This page collects the calculated density and mean nearest-neighbour distance of 7 crystals of space group Cm that contain indium, obtained with PET-OMat-S in UPET 0.3.1. Mean atomic masses come from the formulas, not from the calculations.

| crystal | mean atomic mass (u) | density (g/cm³) | mean nearest-neighbour distance (Å) |
|---|---|---|---|
| La6MgIn | 121.6 | 5.95 | 3.402 |
| Y2Sc2InN5 | 45.3 | 5.70 | 2.291 |
| Ga2InSbAs2 | 87.6 | 5.26 | 2.554 |
| AlIn4As5 | 86.1 | 5.04 | 2.615 |
| AlIn3As4 | 83.9 | 4.98 | 2.578 |
| Al3GaIn2Sb6 | 92.6 | 4.78 | 2.720 |
| AlGa2InS6 | 47.4 | 3.77 | 2.342 |

The mean nearest-neighbour distance ranges from 2.291 Å for Y2Sc2InN5 to 3.402 Å for La6MgIn. Crystals with a higher mean atomic mass mostly have a larger mean nearest-neighbour distance as well. Not all crystals follow this. Ga2InSbAs2 has a higher mean atomic mass than AlIn4As5 (87.6 u against 86.1 u) but a smaller mean nearest-neighbour distance (2.554 Å against 2.615 Å).